Exercise: mean nearest-neighbour distance, density and formation energy for crystals of space group Imm2

This exercise uses 15 crystals of space group Imm2. Their mean nearest-neighbour distance, density and formation energy come from calculations with PET-MAD-S 1.6 in UPET. The mean atomic mass is not a calculated result. It follows from the formula.

| crystal | mean nearest-neighbour distance (Å) | density (g/cm³) | formation energy (eV/atom) | mean atomic mass (u) |
|---|---|---|---|---|
| Ag3Sn | 2.9159 | 9.7 | 0.04 | 110.58 |
| SrZn2Ga2 | 2.7042 | 5.9 | −0.42 | 71.57 |
| Al2Ga3Sb5 | 2.6637 | 5.0 | −0.24 | 87.19 |
| Ga3In2Sb3P2 | 2.4988 | 5.3 | −0.28 | 86.60 |
| ReMoTe2S2 | 2.4959 | 7.6 | −0.58 | 100.25 |
| AlGaInAs3 | 2.4937 | 4.9 | −0.46 | 72.72 |
| Al3GaInAs5 | 2.4798 | 4.4 | −0.52 | 64.01 |
| Si2Ge3Pb | 2.4530 | 5.5 | 0.12 | 80.21 |
| Al2GaAs2P | 2.4003 | 3.8 | −0.59 | 50.75 |
| Ga3AsP2 | 2.3739 | 4.5 | −0.49 | 57.67 |
| Hf2TiTaNbC5 | 2.2252 | 10.7 | −0.97 | 73.88 |
| Li3AgAuF5 | 2.0305 | 6.6 | −2.22 | 42.07 |
| Al2MoB2 | 2.0303 | 4.6 | 0.04 | 34.31 |
| Al2Ga2InN5 | 1.9475 | 5.3 | −0.91 | 37.83 |
| B3AsN2 | 1.6799 | 4.6 | −0.30 | 22.56 |

The mean nearest-neighbour distance ranges from 1.6799 Å for B3AsN2 to 2.9159 Å for Ag3Sn. Sort the crystals by mean nearest-neighbour distance. The mean atomic mass then mostly grows as well. So a larger mean nearest-neighbour distance tends to mean a higher mean atomic mass. Not every pair follows the trend. Take SrZn2Ga2 and ReMoTe2S2, with a mean nearest-neighbour distance of 2.7042 Å and 2.4959 Å. The mean atomic mass values are 71.57 u and 100.25 u. So the mean atomic mass of SrZn2Ga2 is lower, against the trend. A similar mean nearest-neighbour distance does not mean a similar mean atomic mass. ReMoTe2S2 and Al3GaInAs5 show this. Their mean nearest-neighbour distance values are 2.4959 Å and 2.4798 Å. Their mean atomic mass values are 100.25 u and 64.01 u.